The following table brings together 9 sheets that contain antimony, with mean nearest-neighbour distance and work function for each, as calculated with PBE in the program VASP.

| crystal | mean nearest-neighbour distance (Å) | work function (eV) |
|---|---|---|
| InSb | 2.9875 | 4.6 |
| GaSbTe3 | 2.8952 | 5.0 |
| VSbTe4 | 2.7680 | 5.0 |
| GaSbTeSe2 | 2.7571 | 5.4 |
| MnSbSe3 | 2.5662 | 4.7 |
| NbSbS4 | 2.5045 | 5.6 |
| FeSbSe4 | 2.5016 | 5.1 |
| TaSbS4 | 2.5007 | 5.5 |
| TaNbSb2S8 | 2.4993 | 5.6 |

Broadly speaking, a larger work function goes hand in hand with a smaller mean nearest-neighbour distance in this table. The comparison between GaSbTe3 and MnSbSe3 breaks the pattern. The work function is 5.0 eV for GaSbTe3 and 4.7 eV for MnSbSe3, but the mean nearest-neighbour distance of GaSbTe3, 2.8952 Å, is larger than the 2.5662 Å found for MnSbSe3. Averaged over the 3 crystals that contain sulfur, the work function comes to 5.6 eV. The remaining crystals average 5.0 eV.